Calculations with optB86b-vdW in VASP 6.6.1 give the electron affinity, band gap and ionisation energy of the 11 single layers listed here.

<table>
<tr><th>crystal</th><th>electron affinity (eV)</th><th>band gap (eV)</th><th>ionisation energy (eV)</th></tr>
<tr><td>HfS2</td><td>5.26</td><td>1.21</td><td>6.472</td></tr>
<tr><td>InSe</td><td>4.59</td><td>1.57</td><td>6.154</td></tr>
<tr><td>MoS2</td><td>4.33</td><td>1.76</td><td>6.089</td></tr>
<tr><td>GeBi2Te4</td><td>4.32</td><td>1.01</td><td>5.335</td></tr>
<tr><td>BP</td><td>4.30</td><td>0.94</td><td>5.232</td></tr>
<tr><td>WMoS4</td><td>4.20</td><td>1.78</td><td>5.977</td></tr>
<tr><td>WMoSe4</td><td>3.87</td><td>1.51</td><td>5.383</td></tr>
<tr><td>SnTe</td><td>3.53</td><td>0.67</td><td>4.192</td></tr>
<tr><td>SnSe</td><td>3.52</td><td>0.87</td><td>4.377</td></tr>
<tr><td>GeSe</td><td>3.51</td><td>1.07</td><td>4.583</td></tr>
<tr><td>SnS</td><td>3.31</td><td>1.36</td><td>4.675</td></tr>
</table>

As a rule, the crystals with the larger electron affinity are also those whose ionisation energy is higher. One counterexample is SnTe, whose electron affinity of 3.53 eV is larger than that of SnS (3.31 eV), although its ionisation energy, 4.192 eV, is lower than the 4.675 eV of SnS.

The same holds for GeBi2Te4 and WMoS4: although GeBi2Te4 has a larger electron affinity, 4.32 eV compared with 4.20 eV, its ionisation energy (5.335 eV) is lower than that of WMoS4 (5.977 eV). Among these crystals, the electron affinity is largest for HfS2 and smallest for SnS, at 5.26 eV and 3.31 eV respectively.